### Computed surface energy, mean nearest-neighbour distance and ionisation energy: films that contain zinc

In the table, 14 films that contain zinc are given with their surface energy, mean nearest-neighbour distance and ionisation energy, which were obtained from PBEsol calculations in GPAW.

| crystal | crystal structure | film | surface energy (J/m²) | mean nearest-neighbour distance (Å) | ionisation energy (eV) |
|---|---|---|---|---|---|
| HgZnTe2(11-20) | R3m | 4.4 Å | 0.2 | 2.6103 | 5.23 |
| Zn2AsI(11-20) | P3m1 | 8.3 Å | 0.3 | 2.4427 | 5.20 |
| MgZnTe2(11-20) | R3m | 4.4 Å | 0.3 | 2.5993 | 5.68 |
| ZnHgTeSe(11-20) | R3m | 6.5 Å | 0.3 | 2.5000 | 5.30 |
| ZnCd2Te2Se(010) | Imm2 | 8.8 Å | 0.3 | 2.6119 | 5.22 |
| ZnCd2Te2S(11-20) | P3m1 | 6.5 Å | 0.3 | 2.5359 | 5.40 |
| Zn2CdHgS4(010) | Cm | 5.9 Å | 0.4 | 2.3235 | 6.05 |
| ZnCdNCl(11-20) | R3m | 3.5 Å | 0.4 | 2.0523 | 5.71 |
| MgZn2CdS4(11-20) | P3m1 | 7.8 Å | 0.5 | 2.3161 | 6.15 |
| ZnP2(001) | P4_32_12 | 9.2 Å | 0.6 | 2.2234 | 5.06 |
| Zn3CdO4(11-20) | P3m1 | 6.6 Å | 0.9 | 1.9294 | 6.00 |
| MgZn4S5(100) | I-4 | 17.1 Å | 1.0 | 2.2759 | 6.05 |
| ZnGeN2(100) | Pna2_1 | 10.9 Å | 1.8 | 1.8604 | 5.58 |
| MgZnO2(11-20) | R-3m | 9.0 Å | 1.9 | 2.0389 | 4.85 |

The surface energy of MgZnO2(11-20), 1.9 J/m², is the highest value in the table. At the other end, 0.2 J/m² is obtained for HgZnTe2(11-20). A tendency can be seen for the surface energy to be lower in crystals whose mean nearest-neighbour distance is larger. This does not hold for every pair. MgZn4S5(100) has a larger mean nearest-neighbour distance than ZnCdNCl(11-20) (2.2759 Å against 2.0523 Å), but a higher surface energy (1.0 J/m² against 0.4 J/m²).